Using SevenNet with SevenNet-0+D3(BJ), the maximum shift of a host atom and defect formation energy were calculated for 14 fluorine interstitials, and the results are gathered in the table.

| crystal | crystal structure | defect | max. shift of a host atom (Å) | defect formation energy (eV) |
|---|---|---|---|---|
| RbNaH2O2 | Pm | F interstitial, +1% biaxial strain in the (001) plane, cell of 37 atoms | 1.16 | −3.1 |
| HfO2 | P2_1/c | F interstitial, cell of 25 atoms | 0.75 | −0.3 |
| K2GeF6 | P-3m1 | F interstitial, cell of 28 atoms | 0.63 | 0.8 |
| MgSiO3 | C2/m | F interstitial, cell of 31 atoms | 0.62 | 1.4 |
| ZrSe2 | CdI2 type | F interstitial, cell of 25 atoms | 0.62 | −1.7 |
| SnO2 | P4_2/mnm | F interstitial, cell of 25 atoms | 0.46 | 0.7 |
| Y3Sc4N7 | C2/m | F interstitial, cell of 43 atoms | 0.31 | −1.3 |
| CdSe | wurtzite | F interstitial, cell of 37 atoms | 0.24 | −2.1 |
| AlGaO3 | R32 | F interstitial, cell of 41 atoms | 0.20 | 1.5 |
| Al2GaInN4 | P-42m | F interstitial, cell of 33 atoms | 0.17 | −0.2 |
| Ga3SbAs2 | P3m1 | F interstitial, cell of 37 atoms | 0.15 | −2.0 |
| SrCaF4 | R-3m | F interstitial, cell of 25 atoms | 0.13 | 0.1 |
| ZnAl2S4 | spinel | F interstitial, cell of 29 atoms | 0.11 | −1.2 |
| AlF3 | ReO3 type | F interstitial, cell of 33 atoms | 0.04 | 0.5 |

The maximum shift of a host atom spans from 0.04 Å for the F interstitial in AlF3 up to 1.16 Å for the F interstitial in RbNaH2O2. Knowing the defect formation energy of a crystal here tells us little about its maximum shift of a host atom. The mean maximum shift of a host atom is 0.13 Å among the 4 crystals that contain aluminium and 0.51 Å among the rest. All defects considered here are neutral. Their energies are for atoms exchanged with the pure elements.